### Results for films with (10-10) faces: density of states near the Fermi level and work function

This step of the workflow collects the density of states near the Fermi level and work function of 11 films with (10-10) faces, each calculated with r2SCAN using GPAW. The crystal structures used here were relaxed beforehand with PBEsol.

| crystal | crystal structure | film | DOS within 0.2 eV of the Fermi level (states/eV per atom) | work function (eV) |
|---|---|---|---|---|
| SrCaMg4(10-10) | P6_3mc | 11.0 Å | 0.8 | 3.0 |
| TiNbC2(10-10) | R-3m | 5.4 Å | 0.6 | 4.1 |
| CoSn(10-10) | P6/mmm | 16.6 Å | 0.6 | 4.3 |
| CuSn(10-10) | – | 7 Å, Sn at the surface | 0.5 | 4.3 |
| Hf2TiC3(10-10) | P-3m1 | 8.3 Å | 0.5 | 3.6 |
| LiTiS2(10-10) | P-3m1 | 11.7 Å | 0.4 | 4.6 |
| Ta2NbC3(10-10) | P-3m1 | 10.9 Å | 0.4 | 4.2 |
| TaN(10-10) | – | 8 Å, Ta at the surface | 0.3 | 4.5 |
| SiC(10-10) | NiAs type | 12.4 Å | 0.3 | 6.1 |
| TiTa2C3(10-10) | P-3m1 | 10.8 Å | 0.3 | 4.3 |
| Al9Cu7Ag2(10-10) | – | 7 Å, Ag at the surface | 0.3 | 4.3 |

In this table, a larger work function mostly goes along with a lower density of states near the Fermi level. This does not hold for LiTiS2(10-10) and TiTa2C3(10-10). Although LiTiS2(10-10) has the larger work function of the two (4.6 eV against 4.3 eV), its density of states near the Fermi level is higher, at 0.4 states/eV per atom against 0.3 states/eV per atom. The comparison of CoSn(10-10) with Ta2NbC3(10-10) gives a further exception. Although CoSn(10-10) reaches a larger work function of 4.3 eV, compared with 4.2 eV for Ta2NbC3(10-10), its density of states near the Fermi level (0.6 states/eV per atom) is higher than that of Ta2NbC3(10-10) (0.4 states/eV per atom). Of the crystals in the table, SiC(10-10) has the largest work function, at 6.1 eV, and SrCaMg4(10-10) has the smallest, at 3.0 eV.